### A comparison of band gap, volume per atom and effective electron mass in crystals that contain potassium

This table reports calculated band gap, volume per atom and effective electron mass for 15 crystals that contain potassium. All values come from PBEsol calculations performed in VASP. Calculations of this kind do not establish whether all of these crystals can be made, and some of them exist only on paper.

```
crystal   structure  band gap (eV)  volume per atom (Å³)  electron mass (mₑ)
K3IBr2       I4/mmm          3.942                 38.06                 0.4
CsKMg2F6      Fm-3m          6.697                 13.69                 0.5
CsKSnCl6   P4_2/mmc          2.477                 29.03                 0.5
K2PdF6        Fm-3m          2.184                 15.52                 2.0
K4H3I         Pm-3m          2.949                 31.80                 0.6
KAsCO           R3m          2.769                 27.55                 0.7
KZr2BiO6       Amm2          3.414                 14.34                 1.0
KLiBr2       P4/mmm          3.920                 29.02                 0.4
KNaNb2O6       Pmm2          1.945                 12.58                 0.5
KAlAgF5        Pmmm          3.073                 14.92                 0.6
K5AgS3        P-62m          1.135                 32.04                 0.3
K4Br2O       I4/mmm          0.987                 30.79                 0.4
K2SnPbO4      P-6m2          1.058                 19.87                 0.6
KGeAsO          R3m          0.537                 32.16                 0.4
K4IBr2Cl     I4/mmm          3.810                 31.61                 0.3
```

Taken across the table, volume per atom and band gap vary without any evident pattern between them.